**Mean nearest-neighbour distance, density and density of states near the Fermi level of crystals that contain ruthenium**

The table below holds 18 crystals that contain ruthenium. Its columns give the mean nearest-neighbour distance, density and density of states near the Fermi level. The values come from calculations with LDA in SIESTA 5.4.2. Unlike the other columns, the mean atomic mass is not computed. It is taken from the formula.

```
crystal,structure,mean nearest-neighbour distance (Å),density (g/cm³),mean atomic mass (u),DOS within 0.2 eV of the Fermi level (states/eV per atom)
LiSc2Ru,Heusler,2.763,5.06,49.48,0.6
TaRu,CsCl type,2.700,15.45,141.01,1.4
RhRu,P4/nmm,2.643,12.79,101.99,1.0
NbAlRu2,Heusler,2.641,9.43,80.51,0.1
IrRu3,Pmm2,2.630,15.46,123.86,0.8
PdRu,P4/nmm,2.616,12.63,103.75,1.0
IrRu5,P-6m2,2.616,14.56,116.26,0.8
LiGa2Ru,Heusler,2.575,7.82,61.86,0.4
Al3Rh2Ru,P4/mmm,2.543,8.32,64.64,0.3
NiRu,R-3m,2.535,11.27,79.88,1.3
Al3Cu2Ru,P4/mmm,2.535,6.74,51.52,0.2
Al4CuRu,I422,2.530,5.13,45.42,0.5
Sc3Ir2RuP3,Amm2,2.492,9.08,79.26,0.5
Ni2Ru,Amm2,2.478,10.78,72.82,1.5
Co2Ru,Amm2,2.452,11.00,72.98,1.4
Al6Ni2Ru,P-3m1,2.422,4.64,42.26,0.5
MgRuP2,R3m,2.299,3.88,46.83,0.8
Sc3RuC4,Immm,1.868,5.36,35.50,0.3
```

Crystals with a higher mean atomic mass mostly have a higher density as well. This is a tendency, not a strict rule. One exception is MgRuP2 against Sc3RuC4. MgRuP2 has the higher mean atomic mass (46.83 u against 35.50 u). Yet its density is lower: 3.88 g/cm³ against 5.36 g/cm³. MgRuP2 is less dense than Sc3RuC4, even with heavier atoms. The explanation lies in how much room they take. In MgRuP2, each atom occupies 20.019 Å³. In Sc3RuC4, each occupies 10.995 Å³. With density set by mass over volume per atom, this is the full reason.